Here we list 19 point defects in crystals that contain indium together with their change in volume per atom and distance to the site's neighbours. The values are results of MACE-MPA-0+D3(BJ) calculations that we run in MACE.

```json
[
  {"crystal": "GaInO3", "crystal structure": "P6_3/mmc", "defect": "12.5% Al", "change in volume (%)": -0.8, "mean distance to neighbours (Å)": 1.885},
  {"crystal": "AlInO3", "crystal structure": "R32", "defect": "N-doped, cell of 40 atoms", "change in volume (%)": 0.7, "mean distance to neighbours (Å)": 1.998},
  {"crystal": "Al3InO6", "crystal structure": "R3", "defect": "Sn-doped, cell of 40 atoms", "change in volume (%)": 3.1, "mean distance to neighbours (Å)": 2.064},
  {"crystal": "In2O3", "crystal structure": "R-3c", "defect": "6.25% Cu", "change in volume (%)": -1.2, "mean distance to neighbours (Å)": 2.122},
  {"crystal": "AlInCu2O4", "crystal structure": "P-3m1", "defect": "Zn-doped, cell of 32 atoms", "change in volume (%)": 2.7, "mean distance to neighbours (Å)": 2.159},
  {"crystal": "AlGaInN3", "crystal structure": "Cm", "defect": "Cd-doped, cell of 36 atoms", "change in volume (%)": 0.3, "mean distance to neighbours (Å)": 2.183},
  {"crystal": "YAl2InN4", "crystal structure": "P3m1", "defect": "25% O, +3% biaxial strain in the (0001) plane", "change in volume (%)": 2.0, "mean distance to neighbours (Å)": 2.255},
  {"crystal": "Sc3InN4", "crystal structure": "I4/mmm", "defect": "25% C", "change in volume (%)": 3.4, "mean distance to neighbours (Å)": 2.299},
  {"crystal": "Ga3InSe4", "crystal structure": "Cm", "defect": "8.33% Si", "change in volume (%)": -1.0, "mean distance to neighbours (Å)": 2.419},
  {"crystal": "YGa4InN6", "crystal structure": "P3m1", "defect": "As-doped, cell of 36 atoms", "change in volume (%)": 4.0, "mean distance to neighbours (Å)": 2.431},
  {"crystal": "Ga3InTe2Se2", "crystal structure": "P3m1", "defect": "Al-doped, cell of 32 atoms", "change in volume (%)": -1.1, "mean distance to neighbours (Å)": 2.458},
  {"crystal": "LiInAsCl", "crystal structure": "R3m", "defect": "Se-doped, cell of 28 atoms", "change in volume (%)": -0.1, "mean distance to neighbours (Å)": 2.494},
  {"crystal": "GaInSeS", "crystal structure": "P-6m2", "defect": "Ge-doped, cell of 32 atoms", "change in volume (%)": -0.3, "mean distance to neighbours (Å)": 2.498},
  {"crystal": "Ga3InSe3S", "crystal structure": "P3m1", "defect": "Ge-doped, cell of 32 atoms", "change in volume (%)": -0.6, "mean distance to neighbours (Å)": 2.534},
  {"crystal": "GaInSe2", "crystal structure": "P-3m1", "defect": "Ge-doped, −1.2% biaxial strain in the (0001) plane, cell of 32 atoms", "change in volume (%)": -0.1, "mean distance to neighbours (Å)": 2.539},
  {"crystal": "GaIn3Se3S", "crystal structure": "P3m1", "defect": "8.33% Sn, −2% biaxial strain in the (0001) plane", "change in volume (%)": 0.2, "mean distance to neighbours (Å)": 2.592},
  {"crystal": "Ga2In3As3P2", "crystal structure": "R3m", "defect": "16.7% Te", "change in volume (%)": 2.4, "mean distance to neighbours (Å)": 2.840},
  {"crystal": "InSb", "crystal structure": "wurtzite", "defect": "Sn-doped, cell of 36 atoms", "change in volume (%)": 0.3, "mean distance to neighbours (Å)": 2.841},
  {"crystal": "In4Te2SeS", "crystal structure": "P3m1", "defect": "12.5% Bi, −3% biaxial strain in the (0001) plane", "change in volume (%)": 0.2, "mean distance to neighbours (Å)": 2.878}
]
```

We find no clear link between distance to the site's neighbours and change in volume per atom in these data. Ga2In3As3P2 with 16.7% Te and In4Te2SeS with 12.5% Bi have nearly the same distance to the site's neighbours (2.840 Å and 2.878 Å), but clearly different changes in volume per atom (2.4 % and 0.2 %).